The numbers below are calculated, not measured. They give distance to the site's neighbours and change in volume per atom for 9 point defects in crystals that contain oxygen, from SOGGA runs in VASP 6.6.1.

| crystal | crystal structure | defect | mean distance to neighbours (Å) | change in volume (%) |
|---|---|---|---|---|
| Ba2SnO4 | I4/mmm | V-doped, cell of 35 atoms | 1.96 | −1.9 |
| Ba3ZnRu2O9 | P-3m1 | Rh-doped, cell of 30 atoms | 1.97 | 0.1 |
| HfNb3O6 | R-3 | Ta-doped, cell of 40 atoms | 2.02 | −0.4 |
| HfO2 | P4_2/nmc | 6.25% W | 2.03 | −0.7 |
| Ti2O | CdI2 type | 25% N | 2.07 | 0.4 |
| ZrO2 | P2_1/c | Pt-doped, cell of 24 atoms | 2.15 | 0.0 |
| MgO2 | Pa-3 | Br-doped, cell of 48 atoms | 2.19 | 4.1 |
| HfSiO4 | I4_1/amd | Pd-doped, cell of 48 atoms | 2.22 | −0.1 |
| Ba2Nb5O9 | P4/mmm | Ca-doped, cell of 32 atoms | 2.87 | −0.9 |

- Of all these crystals, Br-doped MgO2 has the largest change in volume per atom and V-doped Ba2SnO4 the smallest. The values are 4.1 % and −1.9 %.
- Distance to the site's neighbours and change in volume per atom don't seem related here. Neither one tells you much about the other.
- The 3 crystals that contain barium have a mean change in volume per atom of −0.9 %. The others average 0.5 %.
- Compare Br-doped MgO2 and Pd-doped HfSiO4. Their distances to the site's neighbours are close, 2.19 Å and 2.22 Å. Their changes in volume per atom, 4.1 % and −0.1 %, are clearly apart.